Lattice parameter a and density of crystals of the WC type

The values in this table are calculated lattice parameter a and density for 7 crystals of the WC type, obtained with PET-OMAD-S as implemented in UPET 0.3.1. The mean atomic mass is not a calculated result but follows from the formula.

| crystal | a (Å) | mean atomic mass (u) | density (g/cm³) |
|---|---|---|---|
| TaS | 3.240 | 107 | 11.784 |
| YN | 3.316 | 51 | 5.945 |
| TaAs | 3.375 | 128 | 12.447 |
| PbBi | 3.483 | 208 | 11.479 |
| FeCo | 2.421 | 57 | 9.700 |
| YSc | 3.437 | 67 | 4.072 |
| PbTe | 4.341 | 167 | 8.222 |

The largest lattice parameter a in the table belongs to PbTe, at 4.341 Å, and the smallest to FeCo, at 2.421 Å. Where the mean atomic mass is higher, the lattice parameter a is mostly larger too. The tendency does not hold for TaS and YN. Although the mean atomic mass of TaS, 107 u, is higher than that of YN, 51 u, its lattice parameter a of 3.240 Å is smaller than the 3.316 Å of YN.